PET-OMat-S calculations in UPET gave the Young's modulus, bulk modulus and minimum optical phonon frequency listed here for 11 crystals that contain copper.

```
crystal        structure  Young's modulus (GPa)  bulk modulus (GPa)  min. optical phonon at Γ (cm⁻¹)
HfCuSn             P-62m                 129.07               110.4                            46.13
NiCu              P4/mmm                 180.04               177.8                           198.40
GdCuSb          P6_3/mmc                 110.81                69.8                            51.72
Al8Co3Cu3Rh2        Pmm2                 193.52               150.2                            90.93
Y2Ga8Cu           P4/mmm                  84.51                65.4                            57.13
AlCuAgPt            Pmmm                 112.09               145.6                            80.25
CuAg2Sn           P2_1/m                  52.40                83.1                            59.01
Li2Cu2WS4          I-42m                  59.99                47.5                            67.43
CuPd3               Cmmm                 129.61               160.8                            76.98
AlCuTeS       I2_12_12_1                  71.73                60.4                            51.70
GaCoCuAs          Pmn2_1                 115.54               114.0                            88.78
```

Where the bulk modulus is higher, the minimum optical phonon frequency is usually higher too. Compare HfCuSn and Li2Cu2WS4: the bulk modulus of HfCuSn is higher (110.4 GPa against 47.5 GPa), but its minimum optical phonon frequency is lower (46.13 cm⁻¹ against 67.43 cm⁻¹).